Density of states near the Fermi level and defect formation energy across tin vacancies

Calculations with PBE, run in Quantum ESPRESSO, supply the density of states near the Fermi level and defect formation energy of the 11 tin vacancies in the table.

| crystal | crystal structure | defect | DOS within 0.4 eV of the Fermi level (states/eV per atom) | defect formation energy (eV) |
|---|---|---|---|---|
| TaSiSnC | Pmm2 | Sn vacancy, cell of 31 atoms | 0.444 | 0.0 |
| SiGeSn2 | R3m | Sn vacancy (next to 1 Si and 3 Sn), cell of 27 atoms | 0.270 | 0.4 |
| SiSn | R3m | Sn vacancy (next to 1 Si and 3 Sn), cell of 31 atoms | 0.257 | 1.2 |
| ZnSnBi2 | R3m | Sn vacancy, cell of 27 atoms | 0.375 | 1.3 |
| Ni3Sn2PCl | R3m | Sn vacancy (7-fold site), cell of 27 atoms | 0.560 | 1.4 |
| SiGe2Sn | R3m | Sn vacancy, cell of 27 atoms | 0.251 | 1.8 |
| Ge3Sn | P-4m2 | Sn vacancy, cell of 31 atoms | 0.251 | 2.1 |
| Ge7Sn | Pmm2 | Sn vacancy, cell of 31 atoms | 0.234 | 2.1 |
| MnAuSn | half-Heusler | Sn vacancy, cell of 23 atoms | 0.370 | 2.2 |
| TaSi3SnC3 | Pmm2 | Sn vacancy, cell of 31 atoms | 0.379 | 2.7 |
| GaPt6Sn | P4/mmm | Sn vacancy, cell of 31 atoms | 0.642 | 2.7 |

We find no clear connection between the density of states near the Fermi level and the defect formation energy among these crystals.

The defect energies refer to neutral defects, with atoms exchanged with the pure elements.